For 8 crystals that contain titanium, the effective electron mass and formation energy given below were computed with VASP 6.6.1 at the PBE level. The mean atomic mass requires no calculation and is obtained from the chemical formula.

```
crystal	structure	mean atomic mass (u)	electron mass (mₑ)	formation energy (eV/atom)
TiPt2SnS8	C2/m	67.8	0.404	-0.54
BaTi2PbO6	P4mm	53.6	0.765	-2.72
Ba3CaTi4O12	Im-3m	41.8	0.587	-3.08
HfTi2O6	C222	41.1	1.287	-3.12
LiLaZrTiO6	P2/m	38.1	0.753	-3.07
Mg2ZrTiO6	Fm-3m	28.4	0.268	-2.50
TiSiN2O	Cm	24.0	1.837	-1.71
TiSiO4	Pnc2	23.3	2.309	-2.77
```

Among the crystals considered, TiPt2SnS8 has the highest formation energy (-0.54 eV/atom), while HfTi2O6 has the lowest (-3.12 eV/atom). A comparison of the formation energy with the effective electron mass yields no discernible pattern across this set.